Calculated energy above the bulk and band gap for sheets that contain bromine

I ran PBE+D3(BJ) calculations in VASP 6.6.1 on 16 sheets that contain bromine, and the table below collects their energy above the bulk and band gap.

\begin{tabular}{lrrr}
\hline
crystal & form & energy above the bulk (J/m²) & band gap (eV) \\
\hline
WPBr & single layer & 1.0 & 0.4 \\
NbVAs2Br2 & single layer & 0.6 & 0.0 \\
VBiP2Br2 & 2 layers & 0.4 & 0.0 \\
ZrTiBr2 & 3 layers & 0.4 & 0.0 \\
TiPBr & single layer & 0.3 & 0.0 \\
LaNdBr4 & single layer & 0.3 & 0.0 \\
Zr2BrN2Cl & 2 layers & 0.3 & 1.5 \\
TiBr3 & 2 layers & 0.3 & 0.0 \\
LiBiBr2Cl2 & 3 layers & 0.2 & 2.7 \\
ScAgBr4 & single layer & 0.2 & 1.3 \\
TiPbBr6 & 4 layers & 0.2 & 1.2 \\
ZnGeBr6 & 3 layers & 0.2 & 1.4 \\
LiInI2Br2 & single layer & 0.2 & 1.7 \\
MgGeBr6 & single layer & 0.2 & 1.6 \\
SbBr3 & single layer & 0.2 & 2.5 \\
BiBr3 & single layer & 0.2 & 3.0 \\
\hline
\end{tabular}

The crystals that contain phosphorus, 3 in number, average 0.1 eV in band gap, while the rest average 1.3 eV. As a rule, the band gap is smaller where the energy above the bulk is higher, with some exceptions. I note an exception in WPBr and TiPBr. The energy above the bulk is 1.0 J/m² for WPBr and 0.3 J/m² for TiPBr, and the band gap is 0.4 eV and 0.0 eV, so the band gap of WPBr is larger.